For 6 point defects in crystals that contain nickel, the outward shift of the neighbours, maximum shift of a host atom and maximum atomic spin moment were calculated with PBEsol, using VASP 6.6.1. The table collects the results.

| crystal | crystal structure | defect | mean outward shift of neighbours (Å) | max. shift of a host atom (Å) | max. spin moment of an atom (μB) |
|---|---|---|---|---|---|
| Ni2CuO4 | spinel | Ni vacancy, cell of 27 atoms | 0.1 | 0.21 | 0.122 |
| BeFeNiSi | F-43m | Be-on-Ni antisite, cell of 32 atoms | 0.0 | 0.04 | 0.429 |
| NiSnBi2O6 | R3 | Bi vacancy (site 2 of 2), cell of 29 atoms | 0.2 | 0.41 | 1.475 |
| CoNi3Pd4 | R-3m | Ni-on-Co antisite, cell of 32 atoms | 0.0 | 0.02 | 1.970 |
| Fe3Ni5Pt4 | Cmmm | Fe-on-Ni antisite (next to 4 Fe, 6 Ni and 2 Pt), cell of 24 atoms | 0.0 | 0.01 | 3.027 |
| MnNi2Sb | Heusler | Mn-on-Ni antisite, cell of 32 atoms | 0.0 | 0.02 | 3.485 |

The maximum atomic spin moment and the maximum shift of a host atom tend to move in opposite directions: a larger maximum atomic spin moment usually comes with a smaller maximum shift of a host atom. The tendency does not hold for the Bi vacancy in NiSnBi2O6 and the Ni vacancy in Ni2CuO4. The maximum atomic spin moment of the Bi vacancy in NiSnBi2O6 is larger (1.475 μB against 0.122 μB), but its maximum shift of a host atom is larger (0.41 Å against 0.21 Å).